Table: mean nearest-neighbour distance and band gap of crystals of space group P4mm that contain oxygen

We calculated mean nearest-neighbour distance and band gap for 15 crystals of space group P4mm that contain oxygen. The method was LDA and the program was Quantum ESPRESSO 7.5. The results are collected in the table below. Keep in mind that the mean atomic mass is fixed by the formula. It is not an outcome of the calculations.

| crystal | mean nearest-neighbour distance (Å) | band gap (eV) | mean atomic mass (u) |
|---|---|---|---|
| MoTeO6 | 1.8492 | 0.0 | 40 |
| SrSnO2 | 2.2427 | 1.1 | 60 |
| Cr2Au6BrClO8 | 2.0302 | 0.0 | 85 |
| KNbO3 | 2.0902 | 1.6 | 36 |
| CsLaO2 | 2.4087 | 1.3 | 76 |
| SnPbO3 | 2.1166 | 1.4 | 75 |
| MgTiO3 | 1.8642 | 2.9 | 24 |
| BaTiO3 | 2.0836 | 1.8 | 47 |
| Sr2HfTiO6 | 2.0631 | 2.6 | 50 |
| YBiCl2O2 | 2.4849 | 2.8 | 67 |
| SrTiO3 | 2.0720 | 1.9 | 37 |
| MgSnO2 | 2.0250 | 1.4 | 44 |
| Na6Cr2BrClO8 | 2.0005 | 2.7 | 27 |
| CaTiO3 | 1.9557 | 2.2 | 27 |
| CaSnO2 | 2.1705 | 1.5 | 48 |

For most crystals here, the mean atomic mass and the mean nearest-neighbour distance change in the same direction. A higher mean atomic mass usually comes with a larger mean nearest-neighbour distance. Not every pair fits. Compare Cr2Au6BrClO8 (mean atomic mass 85 u, mean nearest-neighbour distance 2.0302 Å) with CaSnO2 (mean atomic mass 48 u, mean nearest-neighbour distance 2.1705 Å). The mean atomic mass is higher for Cr2Au6BrClO8, and yet the mean nearest-neighbour distance is smaller. In MgTiO3 1.8642 Å, CaTiO3 1.9557 Å, SrTiO3 2.0720 Å, BaTiO3 2.0836 Å, a single element is swapped for the next member of its group. With each swap the mean nearest-neighbour distance goes up. The mean nearest-neighbour distance is largest for YBiCl2O2 (2.4849 Å) and smallest for MoTeO6 (1.8492 Å).